I ran PBEsol calculations in VASP for 17 crystals of space group Amm2. The table gives their volume per atom and density. The mean atomic mass is simply taken from the composition.

| crystal | volume per atom (Å³) | density (g/cm³) | mean atomic mass (u) |
|---|---|---|---|
| Na3LiCr2O8 | 13.2 | 2.8 | 21.99 |
| Mg6GaCu | 19.4 | 3.0 | 34.89 |
| Al2B2SbP3 | 17.4 | 3.5 | 36.28 |
| Si7Pb | 22.0 | 3.8 | 50.47 |
| Sc3InSe2O4 | 14.9 | 5.2 | 47.16 |
| Ga4In4SbAs7 | 26.1 | 5.5 | 86.52 |
| La2ZnSi | 25.3 | 6.1 | 92.82 |
| ZrTaSi4 | 15.5 | 6.9 | 64.09 |
| NbAlRu | 15.3 | 8.0 | 73.65 |
| Hf2NbMoO8 | 10.3 | 9.0 | 56.15 |
| ZrHfPb2O6 | 14.2 | 9.1 | 78.01 |
| NiCu3Ag2Sn2 | 15.1 | 9.6 | 87.81 |
| TiNbAl3IrRu4 | 14.0 | 9.7 | 81.82 |
| Cu5RhMo2 | 12.8 | 10.0 | 76.57 |
| Ni2Pd4Sn3 | 15.8 | 10.5 | 99.91 |
| Hf3TiN2 | 14.3 | 11.8 | 101.89 |
| Hf3CoRu2B3 | 12.3 | 12.4 | 92.11 |

The highest density belongs to Hf3CoRu2B3, with 12.4 g/cm³. The lowest belongs to Na3LiCr2O8, with 2.8 g/cm³. Crystals with a higher density mostly have a higher mean atomic mass as well. It is a tendency, not a strict rule. Cu5RhMo2 is one case that doesn't fit. Its density of 10.0 g/cm³ is higher than the 6.1 g/cm³ of La2ZnSi. Its mean atomic mass of 76.57 u is lower than the 92.82 u of La2ZnSi. The atoms of La2ZnSi are heavier than those of Cu5RhMo2. Even so, La2ZnSi is less dense. Each atom in La2ZnSi has 25.3 Å³ of space, against 12.8 Å³ in Cu5RhMo2. Since density is mean atomic mass divided by volume per atom, the extra room outweighs the extra mass. 4 crystals in the table contain hafnium. Their mean density is 10.6 g/cm³, against 6.5 g/cm³ for the others.